How crystals of three elements compare in maximum atomic spin moment and volume per atom

The table below lists the maximum atomic spin moment and volume per atom of 9 crystals of three elements, all calculated with PBEsol in GPAW.

| crystal | max. spin moment of an atom (μB) | volume per atom (Å³) |
|---|---|---|
| MnCuSb (I-4m2) | 3.73 | 17.8 |
| TaMnFe4 (P-6m2) | 2.97 | 12.1 |
| MnBi2Se4 (C2/m) | 4.07 | 25.5 |
| ScCrGe2 (Cmcm) | 1.53 | 17.5 |
| LaMnAu2 (P4/mmm) | 3.79 | 20.2 |
| Co2NiSn (Heusler) | 1.09 | 12.5 |
| FeMo2B2 (P4/mbm) | 1.57 | 10.2 |
| TiMn2Sn (Ama2) | 1.69 | 14.5 |
| ZrMnC (I-4m2) | 2.06 | 13.2 |

The largest volume per atom belongs to MnBi2Se4 (25.5 Å³) and the smallest to FeMo2B2 (10.2 Å³). Crystals with a larger maximum atomic spin moment mostly have a larger volume per atom as well. The trend does not hold for TaMnFe4 and ScCrGe2. The maximum atomic spin moment of TaMnFe4 (2.97 μB) exceeds that of ScCrGe2 (1.53 μB), while the volume per atom of TaMnFe4 (12.1 Å³) is smaller than the 17.5 Å³ of ScCrGe2.